This table contains 7 crystals of space group P3m1 with their effective electron mass and band gap, calculated with revTPSS in VASP 6.6.1. Input structures: relaxed with r2SCAN.

| crystal | electron mass (mₑ) | band gap (eV) |
|---|---|---|
| ZrSiC2 | 0.318 | 0.32 |
| Mn2Cd4Se3S3 | 0.094 | 0.34 |
| ZnPb2Te2Se | 0.198 | 0.56 |
| Mg2Cd4Se3S3 | 0.152 | 1.29 |
| Cd4Pb2Se3S3 | 0.327 | 1.41 |
| Si2GePbO8 | 0.636 | 1.56 |
| Si2GeSnO8 | 0.582 | 3.36 |

Among the crystals listed, effective electron mass is largest for Si2GePbO8 and smallest for Mn2Cd4Se3S3, with 0.636 mₑ and 0.094 mₑ respectively. A larger effective electron mass mostly goes with a larger band gap. ZrSiC2 and Mg2Cd4Se3S3 do not follow this tendency. The effective electron mass of ZrSiC2 is larger (0.318 mₑ vs. 0.152 mₑ), yet its band gap is smaller than that of Mg2Cd4Se3S3 (0.32 eV vs. 1.29 eV).